## Table of minimum direct gaps for crystals that contain germanium

For 13 crystals that contain germanium, we calculated the minimum direct gaps with revPBE in FLEUR MaX-R8.1, and the results are listed in the table. Keep in mind that the structures were not relaxed with the same method: the relaxation was done with PBE. One column is not a result of the calculations at all: the mean atomic mass is given by the formula.

```
crystal	mean atomic mass (u)	minimum direct gap (eV)
TiGe (zinc blende)	60.25	0.270
Ru4Si3Ge (R3)	70.15	0.291
Ge2TeSe (R-3m)	87.96	0.305
Sc2GeTe3Se (Imm2)	89.19	0.435
SiGe3 (P-4m2)	61.49	0.455
Tl2CdGeTe4 (I-42m)	138.03	0.523
Ge3TeSeS (P3m1)	76.09	0.620
Si3Ge (P3m1)	39.22	0.680
MoGePbO6 (P312)	52.42	0.807
HfGeO4 (P-4m2)	52.52	1.067
SiGe (Imm2)	50.36	1.199
SrMoGeO6 (P312)	39.13	2.025
SiGeO4 (Cmmm)	27.45	2.678
```

Here mean atomic mass and minimum direct gap tend to go in opposite directions: where the mean atomic mass is higher, the minimum direct gap is mostly smaller. The tendency does not hold everywhere. Take Tl2CdGeTe4 and TiGe: Tl2CdGeTe4 has the higher mean atomic mass, 138.03 u against 60.25 u, but its minimum direct gap of 0.523 eV is larger than the 0.270 eV of TiGe. The minimum direct gap runs from 0.270 eV for TiGe up to 2.678 eV for SiGeO4. The 4 crystals that contain oxygen have a mean minimum direct gap of 1.644 eV. For the others the mean is 0.531 eV. Si3Ge and SrMoGeO6 have nearly the same mean atomic mass, 39.22 u and 39.13 u, but clearly different minimum direct gaps: 0.680 eV and 2.025 eV.